This page collects 6 crystals of space group I-4 that contain selenium together with their minimum direct gaps, which we calculated with PBE+D3(BJ) using GPAW 26.7.0. The crystal structures used here had been relaxed beforehand with PBE. The mean atomic mass is not a result of the calculations but follows directly from the chemical formula.

```
crystal     mean atomic mass (u)  minimum direct gap (eV)
Ag2GePbSe4                 101.4                     1.01
In2CdSe4                    94.0                     0.98
K2HgSiSe4                   77.8                     1.47
K2ZnSiSe4                   60.9                     2.16
Au2GePbSe4                 123.7                     0.66
K2CdSiSe4                   66.8                     1.96
```

There is a general tendency for the minimum direct gap to be smaller in crystals whose mean atomic mass is higher, with some exceptions. The tendency does not hold for Ag2GePbSe4 and In2CdSe4. Although the mean atomic mass of Ag2GePbSe4 is higher (101.4 u against 94.0 u), its minimum direct gap is larger than that of In2CdSe4 (1.01 eV against 0.98 eV).